# The band gap and energy above the bulk of single layers

The table lists the band gap and energy above the bulk of 13 single layers. All values were calculated with PBE+D3(BJ) in GPAW 26.7.0.

<table>
<tr><th>crystal</th><th>band gap (eV)</th><th>energy above the bulk (J/m²)</th></tr>
<tr><td>AsPO4</td><td>4.4</td><td>0.78</td></tr>
<tr><td>TiZnSb2</td><td>0.2</td><td>0.55</td></tr>
<tr><td>Mo3TeSe4S</td><td>1.5</td><td>0.55</td></tr>
<tr><td>Sc2BiSbTe2Se4</td><td>1.3</td><td>0.55</td></tr>
<tr><td>K2Pb3C3O9F2</td><td>3.2</td><td>0.52</td></tr>
<tr><td>ZrHfTi2Se8</td><td>0.0</td><td>0.50</td></tr>
<tr><td>MoAsF</td><td>1.1</td><td>0.44</td></tr>
<tr><td>ZnSnTe2</td><td>1.0</td><td>0.38</td></tr>
<tr><td>ZnSnSe2</td><td>1.3</td><td>0.36</td></tr>
<tr><td>CdPbTe2</td><td>1.0</td><td>0.34</td></tr>
<tr><td>AlClO</td><td>5.9</td><td>0.23</td></tr>
<tr><td>ZnCdBr4</td><td>3.4</td><td>0.21</td></tr>
<tr><td>SnPbBr6</td><td>1.8</td><td>0.19</td></tr>
</table>

The energy above the bulk ranges from 0.19 J/m² for SnPbBr6 to 0.78 J/m² for AsPO4. Here the band gap does not follow the energy above the bulk in any clear pattern. Split the table in two. The 3 crystals that contain tin average 0.31 J/m² in energy above the bulk. The others average 0.47 J/m².